Using SIESTA 5.4.2 with LDA, I obtained volume per atom and minimum direct gap for 10 crystals of two elements. These are listed in the table.

| crystal | volume per atom (Å³) | minimum direct gap (eV) |
|---|---|---|
| TiO2 (P2_1/c) | 9.300 | 2.2 |
| Ga2O3 (C2/m) | 10.317 | 2.4 |
| SiC (R-3m) | 10.822 | 1.8 |
| OsSi (P2_13) | 13.217 | 0.6 |
| GaO (Immm) | 13.220 | 1.9 |
| ScF3 (ReO3 type) | 15.499 | 6.9 |
| GeO2 (P6_222) | 16.003 | 3.0 |
| BSe (P-3m1) | 16.284 | 3.1 |
| Si7Ge (P-43m) | 20.230 | 0.3 |
| CuI (R3m) | 25.977 | 1.6 |

Within this set, the minimum direct gap does not follow the volume per atom in any recognizable manner. I separated the 3 crystals that contain silicon from the rest. Their mean minimum direct gap is 0.9 eV, that of the rest 3.0 eV.